# Formation energy, density and mean nearest-neighbour distance of crystals of space group P3m1

Below are 8 crystals of space group P3m1 with their formation energy, density and mean nearest-neighbour distance. We computed them with PBE, using Quantum ESPRESSO. The column with mean atomic mass needs no calculation. The formula fixes it.

| crystal | formation energy (eV/atom) | mean atomic mass (u) | density (g/cm³) | mean nearest-neighbour distance (Å) |
|---|---|---|---|---|
| Ga2InB3N6 | -0.17 | 30.89 | 5.452 | 1.7062 |
| ScAl2N3 | -1.38 | 23.49 | 3.271 | 1.9359 |
| K2NaNb3O9 | -2.50 | 34.93 | 4.413 | 2.0553 |
| Ti2CN | -1.36 | 30.44 | 5.121 | 2.1313 |
| NbW2CN2 | -0.43 | 83.44 | 13.022 | 2.1879 |
| HfTa2NbGa2Co6 | -0.29 | 93.86 | 11.580 | 2.5130 |
| Cd8TeSe7 | -0.60 | 98.73 | 5.372 | 2.6939 |
| InAg2Au | 0.01 | 131.88 | 11.295 | 2.9206 |

A higher density tends to go with a higher formation energy. NbW2CN2 and Ga2InB3N6 break the trend. With 13.022 g/cm³, the density of NbW2CN2 is higher than the 5.452 g/cm³ of Ga2InB3N6. The formation energy of NbW2CN2 is lower, though: -0.43 eV/atom against -0.17 eV/atom. Across the table, the formation energy ranges from -2.50 eV/atom for K2NaNb3O9 to 0.01 eV/atom for InAg2Au.